**Mean nearest-neighbour distance, formation energy and band gap of selected crystals of space group P3m1**

Calculated values of mean nearest-neighbour distance, formation energy and band gap are tabulated for 9 crystals of space group P3m1. The method is AM05 and the program Quantum ESPRESSO 7.5. Unlike the other columns, the mean atomic mass comes directly from the formula.

```json
[
  {"crystal": "Al4BiAs3", "mean nearest-neighbour distance (Å)": 2.50, "formation energy (eV/atom)": -0.207, "mean atomic mass (u)": 68, "band gap (eV)": 0.0},
  {"crystal": "Al4SbAs3", "mean nearest-neighbour distance (Å)": 2.49, "formation energy (eV/atom)": -0.288, "mean atomic mass (u)": 57, "band gap (eV)": 0.6},
  {"crystal": "MgHgS2", "mean nearest-neighbour distance (Å)": 2.49, "formation energy (eV/atom)": -0.723, "mean atomic mass (u)": 72, "band gap (eV)": 0.7},
  {"crystal": "MgCdS2", "mean nearest-neighbour distance (Å)": 2.48, "formation energy (eV/atom)": -0.954, "mean atomic mass (u)": 50, "band gap (eV)": 1.9},
  {"crystal": "MgZnS2", "mean nearest-neighbour distance (Å)": 2.36, "formation energy (eV/atom)": -1.022, "mean atomic mass (u)": 38, "band gap (eV)": 2.4},
  {"crystal": "La2LuYO6", "mean nearest-neighbour distance (Å)": 2.31, "formation energy (eV/atom)": -3.405, "mean atomic mass (u)": 64, "band gap (eV)": 3.4},
  {"crystal": "TaMoCN", "mean nearest-neighbour distance (Å)": 2.18, "formation energy (eV/atom)": -0.506, "mean atomic mass (u)": 76, "band gap (eV)": 0.0},
  {"crystal": "TaNbC", "mean nearest-neighbour distance (Å)": 2.18, "formation energy (eV/atom)": -0.607, "mean atomic mass (u)": 95, "band gap (eV)": 0.0},
  {"crystal": "Ga2PN", "mean nearest-neighbour distance (Å)": 2.07, "formation energy (eV/atom)": -0.194, "mean atomic mass (u)": 46, "band gap (eV)": 0.0}
]
```

Where the formation energy is higher, the band gap is mostly smaller. The tendency does not hold for Al4SbAs3 and TaNbC. Although Al4SbAs3 has the higher formation energy of the two (-0.288 eV/atom, -0.607 eV/atom), its band gap of 0.6 eV is larger than the 0.0 eV of TaNbC. In the series MgZnS2 2.4 eV, MgCdS2 1.9 eV, MgHgS2 0.7 eV, only one element changes, going down a group, and the band gap falls at each step.